# Distance to the site's neighbours, change in volume per atom and maximum gap near the Fermi level across point defects in crystals that contain tin

For 6 point defects in crystals that contain tin, distance to the site's neighbours, change in volume per atom and maximum gap near the Fermi level were calculated with PBE+D3 in SIESTA 5.4.2 and are tabulated below.

| crystal | crystal structure | defect | mean distance to neighbours (Å) | change in volume (%) | max. gap near the Fermi level (eV) |
|---|---|---|---|---|---|
| SnSeS | P-3m1 | I-doped, cell of 24 atoms | 3.0724 | 3.41 | 0.737 |
| Rb2SnF6 | P-3m1 | K-doped, cell of 27 atoms | 2.9952 | -1.31 | 4.841 |
| Cu2ZnSnS4 | I-4 | 25% Cl | 2.5979 | 5.02 | 1.330 |
| GeSnO4 | Cmmm | Bi-doped, cell of 24 atoms | 2.2088 | 7.05 | 0.418 |
| SnSiO4 | Cmmm | Sb-doped, cell of 24 atoms | 2.1126 | 1.90 | 0.541 |
| Mg6ZnSnO8 | C2/m | 16.7% Al | 1.9441 | 1.29 | 1.438 |

Change in volume per atom and maximum gap near the Fermi level tend to move in opposite directions across the table. One departure: Cu2ZnSnS4 with 25% Cl exceeds Sb-doped SnSiO4 in change in volume per atom (5.02 % against 1.90 %), while its maximum gap near the Fermi level of 1.330 eV is larger than the 0.541 eV of Sb-doped SnSiO4.